Crystals that contain titanium: Debye temperature, elastic constant C12 and density

We report here the Debye temperature, elastic constant C12 and density of 11 crystals that contain titanium, as calculated at the PET-OMAD-S level in UPET.

| crystal | structure | elastic Debye temperature (K) | C12 (GPa) | density (g/cm³) |
|---|---|---|---|---|
| ZrHfTiN3 | P-6m2 | 589 | 153.28 | 9.21 |
| TiMo3CN3 | P3m1 | 754 | 170.05 | 8.24 |
| TiMoN | I-4m2 | 547 | 128.98 | 7.48 |
| Ti2AlRu | P4/mmm | 386 | 132.82 | 6.25 |
| Ti2VCN2 | P3m1 | 858 | 157.31 | 5.65 |
| TiAl6W | P4/mmm | 457 | 147.32 | 5.40 |
| ScTi3N4 | Pm-3m | 905 | 91.58 | 5.26 |
| ZrTiO4 | I4_1/amd | 503 | 106.54 | 4.62 |
| Ti3AlN4 | P3m1 | 647 | 135.11 | 4.09 |
| MgTiS3 | R-3 | 406 | 58.08 | 2.99 |
| TiSF2 | P4/mmm | 548 | 14.68 | 2.81 |

TiMo3CN3 shows the highest elastic constant C12 (170.05 GPa) and TiSF2 the lowest (14.68 GPa). A higher density is, on the whole, accompanied by a higher elastic constant C12.

The comparison of TiMoN with TiAl6W runs counter to this trend. Although TiMoN has the higher density of the two (7.48 g/cm³ against 5.40 g/cm³), its elastic constant C12 is lower (128.98 GPa against 147.32 GPa). Separating the table into the 6 crystals that contain nitrogen and the others gives mean elastic constants C12 of 139.38 GPa and 91.89 GPa respectively.